This table collects calculated volume per atom and formation energy for 10 crystals of space group I-4. The calculations were carried out in UPET with PET-OMAD-S+D3(BJ). The mean atomic mass was not calculated but simply worked out from each formula.

| crystal | volume per atom (Å³) | formation energy (eV/atom) | mean atomic mass (u) |
|---|---|---|---|
| Zn2SiGeSb4 | 26.58 | 0.0979 | 89.8 |
| SiGe5N8 | 10.83 | -0.4081 | 35.9 |
| ZnAl2Se4 | 22.52 | -0.7391 | 62.2 |
| Zn2SiGeP4 | 18.67 | -0.2315 | 44.4 |
| Mg2SiSnN4 | 11.99 | -0.9354 | 31.4 |
| Zn2SiGeAs4 | 21.21 | -0.0956 | 66.4 |
| LiAlSi2N4 | 9.47 | -1.3977 | 18.3 |
| GaAg2BSe4 | 20.70 | -0.1861 | 76.5 |
| ZnGa2S4 | 19.56 | -0.8440 | 47.6 |
| Al4GaP5 | 19.89 | -0.4823 | 33.3 |

Broadly speaking, the volume per atom and the mean atomic mass rise together, though there are some exceptions. ZnAl2Se4 goes against this. Its volume per atom is larger than that of GaAg2BSe4 (22.52 Å³ against 20.70 Å³), yet its mean atomic mass is lower (62.2 u against 76.5 u).